Using VASP at the AM05+U level, we have calculated the mean nearest-neighbour distance, density and band gap of 17 crystals that contain titanium, and the table below sets them side by side. The column for the mean atomic mass requires no calculation, as it is given by the formula of each crystal.

\begin{tabular}{lrrrrr}
\hline
crystal & structure & mean nearest-neighbour distance (Å) & mean atomic mass (u) & density (g/cm³) & band gap (eV) \\
\hline
Hf3TiO8 & Cmmm & 2.13 & 59.3 & 9.59 & 2.10 \\
ZrTiPb2O6 & Pmm2 & 2.06 & 64.9 & 7.90 & 2.35 \\
BaTi2PbO6 & Pmm2 & 2.09 & 53.6 & 7.00 & 2.22 \\
BaSrHfTiO6 & Pmmm & 2.17 & 54.7 & 6.83 & 2.56 \\
Ba2TiSnO6 & Fm-3m & 2.18 & 53.7 & 6.64 & 2.91 \\
SrTi2PbO6 & Pmm2 & 2.07 & 48.7 & 6.58 & 2.28 \\
BaSrTiSnO6 & F-43m & 2.16 & 48.8 & 6.16 & 3.07 \\
Sr2TiSnO6 & Fm-3m & 2.14 & 43.8 & 5.67 & 3.25 \\
Sr2ZrTiO6 & P4/mmm & 2.15 & 41.0 & 5.16 & 2.14 \\
Sr2ZrTiO6 & Amm2 & 2.12 & 41.0 & 5.14 & 2.41 \\
SrTiO3 & I4/mcm & 2.10 & 36.7 & 5.06 & 2.28 \\
SrTiO3 & cubic perovskite & 2.12 & 36.7 & 5.05 & 2.15 \\
ZrTiO4 & Cmmm & 2.00 & 33.8 & 4.81 & 2.38 \\
SrCaTi2O6 & Fm-3m & 2.11 & 31.9 & 4.48 & 2.18 \\
TiO2 & P4\_2/mnm & 1.97 & 26.6 & 4.10 & 2.26 \\
CaTiO3 & cubic perovskite & 2.10 & 27.2 & 3.89 & 2.22 \\
TiSi2O6 & C2 & 1.65 & 22.2 & 2.39 & 4.34 \\
\hline
\end{tabular}

In the table, Hf3TiO8 has the highest density and TiSi2O6 the lowest, with values of 9.59 g/cm³ and 2.39 g/cm³ respectively. In most cases, a crystal with a higher mean atomic mass also has a higher density, though this should be read as a tendency rather than a strict rule. The tendency does not hold for ZrTiPb2O6 and Hf3TiO8. With a higher mean atomic mass (64.9 u against 59.3 u), ZrTiPb2O6 still has a lower density (7.90 g/cm³ against 9.59 g/cm³). The atoms of ZrTiPb2O6 occupy more room than those of Hf3TiO8, at 13.650 Å³ per atom against 10.262 Å³. Because density equals mean atomic mass divided by volume per atom, this is why ZrTiPb2O6 is less dense even though its atoms are heavier. Among the crystals, 3 contain lead. Their density averages 7.16 g/cm³, and that of the others averages 5.35 g/cm³.